The band gap, density, mean nearest-neighbour distance and refractive index at 589 nm of 12 crystals that contain germanium are given in the table below. None of these values is measured: each was calculated with rev-vdW-DF2 in VASP.

```
crystal	structure	band gap (eV)	density (g/cm³)	mean nearest-neighbour distance (Å)	refractive index at 589 nm
GeH4	P2_12_12_1	5.6	1.89	1.535	1.72
GeH4	C2/c	1.5	1.94	1.308	2.36
PdGeS3	C2/m	1.0	4.26	2.273	3.89
Mg2ZnGe3O6	Pm	1.2	4.42	1.940	2.81
Sc2Ge2O5	P-3m1	1.0	4.44	2.202	2.91
Ge2O3	R-3	3.0	4.69	1.925	2.27
ZnGeSe	P3m1	0.0	5.99	2.687	2.91
PdGeO3	C2/m	0.6	6.02	1.847	2.48
In2Ge2O5	P-3m1	0.3	6.15	2.252	3.23
PdGeTe3	C2/m	0.0	6.24	2.639	3.15
CdGeSe	P3m1	0.0	6.24	2.796	2.99
HgGeSe	P3m1	0.0	7.59	2.781	4.65
```

The data suggest that the mean nearest-neighbour distance tends to increase with the refractive index at 589 nm, even if not every crystal follows this. PdGeS3 and CdGeSe are a case where the tendency fails, since PdGeS3 has the higher refractive index at 589 nm (3.89 compared with 2.99) but a mean nearest-neighbour distance that is smaller (2.273 Å compared with 2.796 Å). The refractive index at 589 nm is highest for HgGeSe, at 4.65, and lowest for GeH4 (P2_12_12_1), at 1.72.